**Computed distance to the site's neighbours and change in volume per atom for point defects in crystals that contain rhodium**

The following table gives calculated values of distance to the site's neighbours and change in volume per atom for 10 point defects in crystals that contain rhodium. The calculations were carried out in UPET 0.3.1 at the PET-OMAD-S level.

| crystal | crystal structure | defect | mean distance to neighbours (Å) | change in volume (%) |
|---|---|---|---|---|
| Rh3IrO8 | C2/m | Al-doped, cell of 24 atoms | 1.9083 | -1.483 |
| CaRh2 | cubic Laves | Cd-doped, cell of 24 atoms | 3.0721 | -0.985 |
| Rh2Sn | Pnma | 12.5% In | 2.7498 | -0.079 |
| Cd2Rh | P4/mmm | 12.5% Pd, −0.8% biaxial strain in the (001) plane | 2.7782 | 0.002 |
| AlRh3 | P6_3/mmc | Ga-doped, cell of 24 atoms | 2.6723 | 0.149 |
| Rh2IrSn | I4/mmm | Ag-doped, cell of 32 atoms | 2.8124 | 0.598 |
| BaRh2As2 | I4/mmm | 25% Pt | 2.4992 | 0.685 |
| NbRh | P4/mmm | Zr-doped, cell of 32 atoms | 2.8418 | 0.811 |
| RhSbS | P2_13 | 25% Cl | 2.5575 | 2.029 |
| LiRh2Si2 | P4/mbm | Sb-doped, cell of 30 atoms | 2.7029 | 3.019 |

Sorting the crystals by distance to the site's neighbours does not bring their change in volume per atom into any recognizable order. The distance to the site's neighbours of Cd-doped CaRh2, 3.0721 Å, is the largest in the set, whereas that of Al-doped Rh3IrO8, 1.9083 Å, is the smallest.